### Density, density of states near the Fermi level and mean nearest-neighbour distance of crystals that contain barium

Each row of the table is one of 9 crystals that contain barium. The columns hold density, density of states near the Fermi level and mean nearest-neighbour distance. These were obtained from calculations with r2SCAN in VASP.

| crystal | structure | density (g/cm³) | DOS within 0.2 eV of the Fermi level (states/eV per atom) | mean nearest-neighbour distance (Å) |
|---|---|---|---|---|
| K3Ba | Fm-3m | 1.423 | 1.11 | 4.5867 |
| BaCd | CsCl type | 5.479 | 0.73 | 3.6632 |
| Ba3ZnO | Pm-3m | 5.045 | 0.94 | 2.9538 |
| BaAlGe | P-6m2 | 4.613 | 0.48 | 2.8796 |
| BaYO3 | Imma | 5.422 | 1.36 | 2.3195 |
| BaVO3 | cubic perovskite | 6.422 | 0.30 | 2.1323 |
| BaCuO2 | Cmcm | 5.868 | 0.17 | 2.0706 |
| BaAl2SnO6 | P4/mmm | 6.323 | 0.13 | 2.0052 |
| BaPbSO6 | F-43m | 5.659 | 1.30 | 1.8778 |

For BaVO3, the density is 6.422 g/cm³. No other crystal in the table reaches this value. At the other end, K3Ba has the lowest density, 1.423 g/cm³. Sorting by density gives a rough picture of the mean nearest-neighbour distance. Crystals with a higher density mostly have a smaller mean nearest-neighbour distance. The tendency does not hold for every pair. For BaVO3, the density is higher than for BaPbSO6 (6.422 g/cm³ and 5.659 g/cm³), but the mean nearest-neighbour distance is larger (2.1323 Å and 1.8778 Å). For BaCd the density is 5.479 g/cm³, and for BaYO3 it is 5.422 g/cm³. These are close. The mean nearest-neighbour distance is 3.6632 Å and 2.3195 Å, which is a clear difference. Of the crystals in the table, 6 contain oxygen. Their mean density is 5.790 g/cm³. For the rest the mean is 3.838 g/cm³.